# Crystals that contain tantalum: band gaps

Calculated values of band gaps are tabulated for 8 crystals that contain tantalum. The method is RS-DDH and the program VASP 6.6.1. The geometries used here come from relaxations with HSE06. The mean atomic mass is not a calculated result. It follows from the formula.

| crystal | mean atomic mass (u) | band gap (eV) |
|---|---|---|
| KTaO3 (cubic perovskite) | 53.6 | 3.716 |
| K2TaNbO6 (R3m) | 44.8 | 3.823 |
| Ba2ScTaO6 (Fm-3m) | 59.7 | 5.003 |
| BaCaScTaO6 (F-43m) | 49.9 | 5.080 |
| TaNbO5 (Cm) | 50.6 | 5.145 |
| Ca2ScTaO6 (Fm-3m) | 40.2 | 5.169 |
| Ta2O5 (C2/m) | 63.1 | 5.609 |
| Sr2TaAlO6 (Fm-3m) | 47.9 | 5.774 |

No consistent trend connects the band gap with the mean atomic mass in the table. The largest band gap belongs to Sr2TaAlO6 (5.774 eV) and the smallest to KTaO3 (3.716 eV). With almost equal band gaps, 5.145 eV for TaNbO5 and 5.169 eV for Ca2ScTaO6, the two still differ clearly in mean atomic mass (50.6 u, 40.2 u).